For 7 crystals of space group R32 that contain nitrogen, the lattice parameter a, Poisson's ratio and elastic constant C33 were calculated with HSE06 using the unnamed plane-wave code, and the results are given below.

| crystal | a (Å) | Poisson's ratio | C33 (GPa) |
|---|---|---|---|
| TaV2N3 | 4.84 | 0.2051 | 979.92 |
| Ta2VN3 | 4.97 | 0.2075 | 937.95 |
| TaNb2N3 | 5.08 | 0.2095 | 891.28 |
| VMo2N3 | 4.85 | 0.2529 | 872.37 |
| VW2N3 | 4.87 | 0.2602 | 859.23 |
| TaMo2N3 | 4.99 | 0.2683 | 797.65 |
| TaW2N3 | 4.98 | 0.2794 | 786.25 |

At the upper end of the range of elastic constant C33 lies TaV2N3 with 979.92 GPa. At the lower end lies TaW2N3 with 786.25 GPa. Without a single exception, the ranking by elastic constant C33 is the ranking by Poisson's ratio turned around. Of the crystals listed, 4 contain vanadium. Their mean elastic constant C33 is 912.37 GPa, against 825.06 GPa for the remaining entries.